# Table of elastic constant C44, Poisson's ratio and formation energy: crystals of space group P4/mmm that contain oxygen

The following table gives elastic constant C44, Poisson's ratio and formation energy for 9 crystals of space group P4/mmm that contain oxygen. These are calculated values, obtained with SevenNet at the SevenNet-l3i5 level.

```
crystal,C44 (GPa),Poisson's ratio,formation energy (eV/atom)
Sr2HfRuO6,67,0.30,-2.548
Sr2HfNbO6,51,0.31,-3.025
Ce2TiAlO6,94,0.28,-3.144
TaAlPb2O6,96,0.27,-2.198
KLaRu2O6,52,0.34,-1.681
ZrHfGe2O6,36,0.34,-2.029
Sc2TiAlO6,70,0.31,-2.743
CaTaNO2,89,0.27,-2.279
YCd4BiO4,14,0.38,-1.220
```

TaAlPb2O6 shows the highest elastic constant C44 in the table, at 96 GPa, whilst YCd4BiO4 shows the lowest, at 14 GPa. There is a general tendency for the Poisson's ratio to be lower where the elastic constant C44 is higher. This does not hold for every pair. Ce2TiAlO6 has the higher elastic constant C44 (94 GPa against 89 GPa for CaTaNO2), yet its Poisson's ratio is higher: 0.28 against 0.27. The 3 crystals that contain aluminium have a mean elastic constant C44 of 87 GPa, against 52 GPa for the remainder.